**Ionisation energy, band gap and electron affinity of films that contain scandium**

Below are 8 films that contain scandium. For each one the table gives the ionisation energy, band gap and electron affinity, as calculated with PBE0 in the unnamed plane-wave code. Structure relaxation was done separately, with PBE, ahead of the calculations reported here.

| crystal | crystal structure | film | ionisation energy (eV) | band gap (eV) | electron affinity (eV) |
|---|---|---|---|---|---|
| ScAl3Ga2N6(010) | C2/m | 13.4 Å | 5.89 | 2.2 | 3.694 |
| ScPO4(100) | I-4 | 14.3 Å | 8.34 | 5.1 | 3.215 |
| YScInN3(100) | Imm2 | 10.0 Å | 4.60 | 1.5 | 3.143 |
| ScAl2InO6(010) | P2_1/c | 5.1 Å | 7.58 | 4.5 | 3.076 |
| ScN(001) | rock salt | 11.3 Å | 4.43 | 1.7 | 2.701 |
| Y2ScInN4(100) | I4/mmm | 11.9 Å | 4.33 | 1.9 | 2.406 |
| Sc2SeC(11-20) | R3m | 5.7 Å | 4.32 | 2.1 | 2.223 |
| YSc2N3(010) | C2/m | 14.8 Å | 3.61 | 1.8 | 1.822 |

The table spans electron affinity values from 1.822 eV for YSc2N3(010) up to 3.694 eV for ScAl3Ga2N6(010). In most cases, the crystals with a larger electron affinity also show a higher ionisation energy. Counterexample: ScAl3Ga2N6(010), electron affinity 3.694 eV, ionisation energy 5.89 eV, against ScPO4(100), electron affinity 3.215 eV, ionisation energy 8.34 eV. The electron affinity is larger for ScAl3Ga2N6(010), the ionisation energy lower.